### Effective electron mass and density in crystals of space group I-4m2, calculated values

The table lists the effective electron mass and density of 9 crystals of space group I-4m2, calculated with PBE in CP2K 2026.2.

```json
[
  {"crystal": "Lu2VAsO8", "electron mass (mₑ)": 2.30, "density (g/cm³)": 6.36},
  {"crystal": "LaTaGe2O8", "electron mass (mₑ)": 0.42, "density (g/cm³)": 6.29},
  {"crystal": "ZrHfGe2O8", "electron mass (mₑ)": 0.49, "density (g/cm³)": 6.26},
  {"crystal": "HfSi2SnO8", "electron mass (mₑ)": 0.41, "density (g/cm³)": 6.03},
  {"crystal": "AlIn2N3", "electron mass (mₑ)": 0.07, "density (g/cm³)": 5.83},
  {"crystal": "HfSi2GeO8", "electron mass (mₑ)": 0.36, "density (g/cm³)": 5.80},
  {"crystal": "Y2TeSe2", "electron mass (mₑ)": 0.25, "density (g/cm³)": 4.48},
  {"crystal": "Al2GaSb2As", "electron mass (mₑ)": 0.04, "density (g/cm³)": 4.38},
  {"crystal": "Mg3Te2S", "electron mass (mₑ)": 0.18, "density (g/cm³)": 3.22}
]
```

Of the crystals listed, Lu2VAsO8 has the highest density, at 6.36 g/cm³, and Mg3Te2S the lowest, at 3.22 g/cm³. A higher density mostly goes with a larger effective electron mass.

AlIn2N3 has a higher density than Y2TeSe2 (5.83 g/cm³ against 4.48 g/cm³). Its effective electron mass, at 0.07 mₑ, is nevertheless smaller than the 0.25 mₑ of Y2TeSe2. The 5 crystals that contain oxygen have a mean density of 6.15 g/cm³. The others average 4.48 g/cm³.